**Comparing crystals that contain fluorine by elastic constant C33 and maximum zone-centre phonon frequency without LO shift**

The table below lists the elastic constant C33 and maximum zone-centre phonon frequency without LO shift of 7 crystals that contain fluorine. All values were calculated with WC in SIESTA.

```
crystal,structure,C33 (GPa),"max. phonon at Γ, no LO shift (cm⁻¹)"
LaH2F,P6/mmm,243.9,1147.55
CaPbF4,R-3m,134.1,330.52
CsHfTlF6,P3m1,43.1,585.88
CuBiNF,P3m1,99.9,638.78
CaCdPF,P4/nmm,89.0,327.17
LuTeF,R-3m,165.7,434.60
CsKHfF6,P3m1,37.8,589.98
```

Looking at the maximum zone-centre phonon frequency without LO shift column, LaH2F comes out on top with 1147.55 cm⁻¹ and CaCdPF at the bottom with 327.17 cm⁻¹. In this table, the elastic constant C33 and the maximum zone-centre phonon frequency without LO shift show no clear relation to each other.